**Elastic constant C11 and volume per atom of crystals that contain nickel**

Below are elastic constant C11 and volume per atom for 8 crystals that contain nickel. These are calculated values, obtained with PET-OMAD-S in UPET.

```
crystal     structure  C11 (GPa)  volume per atom (Å³)
NiGe        CsCl type     144.47                 12.64
Ni2NCl          P-4m2     154.40                 12.57
NiGe2        fluorite     159.92                 15.16
TiNi2Sn       Heusler     180.12                 13.76
NiSbS           P2_13     195.12                 16.77
Ni3S4           Fd-3m     223.84                 14.33
ZrNiSn   half-Heusler     238.00                 18.62
Ni3Sn      Cu3Au type     259.29                 12.42
```

No clear link between the volume per atom and the elastic constant C11 is seen here.